### Crystals of space group R-3: effective electron mass, minimum optical phonon frequency and birefringence

For 10 crystals of space group R-3, the effective electron mass, minimum optical phonon frequency and birefringence were computed with r2SCAN, using the unnamed plane-wave code. The results are given in the table.

| crystal | electron mass (mₑ) | min. optical phonon at Γ (cm⁻¹) | birefringence, extraordinary less ordinary index |
|---|---|---|---|
| La2AlInO6 | 1.033 | 47.0 | -0.08 |
| MgHfSe3 | 0.926 | 62.6 | -0.13 |
| La2CdSiO6 | 0.768 | 89.1 | -0.07 |
| LiAsO3 | 0.541 | 204.6 | -0.20 |
| RbSbF6 | 0.824 | 77.1 | 0.01 |
| LiSbO3 | 0.445 | 145.3 | -0.19 |
| La2ZnSiO6 | 1.283 | 55.7 | -0.03 |
| TaNbH2O6 | 0.572 | -1529.8 | -0.02 |
| ZrZnO3 | 1.979 | 124.5 | -0.14 |
| CaTiO3 | 2.823 | 190.1 | -0.23 |

Crystals with a higher birefringence mostly have a lower minimum optical phonon frequency, though this is a tendency and not a strict rule. Compare RbSbF6 with La2AlInO6. Although RbSbF6 has the higher birefringence (0.01 versus -0.08), its minimum optical phonon frequency of 77.1 cm⁻¹ is higher than the 47.0 cm⁻¹ of La2AlInO6. Of all the crystals listed, LiAsO3 has the highest minimum optical phonon frequency, at 204.6 cm⁻¹. The lowest value belongs to TaNbH2O6, at -1529.8 cm⁻¹.

When a negative frequency appears in the phonon table, it should not be taken literally. It marks an imaginary frequency, and that in turn means the structure is not stable as it stands. These results do not establish that every crystal listed can be made. Some exist only as computed structures.